**Calculated band gaps of crystals that contain selenium**

For 8 crystals that contain selenium, the band gaps were calculated with r2SCAN, using the unnamed code. The values are collected below. The mean atomic mass needs no calculation of the crystal. It is fixed by the chemical formula.

```
crystal   structure  band gap (eV)  mean atomic mass (u)
MgSe          F-43m            3.3                  51.6
YSe2           Immm            0.5                  82.3
TeSe3    Cu3Au type            0.0                  91.1
CsPdSe3      I4/mmm            0.0                  95.2
SnSe       wurtzite            1.0                  98.8
SnSe         I4/mmm            0.3                  98.8
SnSe      CsCl type            0.0                  98.8
WSe2          P-3m1            1.4                 113.9
```

The mean atomic masses do not follow the band gaps in any clear way in these data.